Calculated formation energy, effective hole mass and band gap of crystals that contain tungsten

This table holds calculated formation energy, effective hole mass and band gap for 12 crystals that contain tungsten. I ran the calculations in GPAW at the PBE+D3(BJ) level. The column with the mean atomic mass is taken from the formula, not from the calculations.

| crystal | mean atomic mass (u) | formation energy (eV/atom) | hole mass (mₑ) | band gap (eV) |
|---|---|---|---|---|
| W3MoO8 (P-6m2) | 65 | −1.9036 | 0.492 | 0.33 |
| W3MoS8 (P-6m2) | 75 | −0.9781 | 0.667 | 0.81 |
| WMo3S8 (Pmm2) | 61 | −1.0064 | 0.700 | 0.75 |
| WMo3Se2S6 (Pmm2) | 68 | −0.9195 | 0.766 | 0.77 |
| W4Se7S (Pm) | 110 | −0.6105 | 0.812 | 0.84 |
| W2TeS3 (Pmn2_1) | 99 | −0.7230 | 0.826 | 0.69 |
| W2Mo2TeSe4S3 (Pm) | 92 | −0.6964 | 0.930 | 0.64 |
| Cu2WS4 (I-42m) | 63 | −0.4648 | 0.937 | 1.38 |
| W2Mo2TeS7 (P3m1) | 76 | −0.8714 | 0.982 | 0.31 |
| W4Te3Se5 (Cm) | 126 | −0.3602 | 1.019 | 0.77 |
| WMoTeSe3 (C2/m) | 107 | −0.5052 | 1.122 | 0.60 |
| WMo3Te2SeS5 (Pm) | 81 | −0.7440 | 2.397 | 0.42 |

The effective hole mass ranges from 0.492 mₑ for W3MoO8 to 2.397 mₑ for WMo3Te2SeS5. The effective hole mass tends to grow with the formation energy, with some exceptions. I note W4Se7S and W2Mo2TeS7 as one departure from the rule. The formation energy of W4Se7S (−0.6105 eV/atom) is higher than that of W2Mo2TeS7 (−0.8714 eV/atom), and still its effective hole mass, 0.812 mₑ, is smaller than 0.982 mₑ.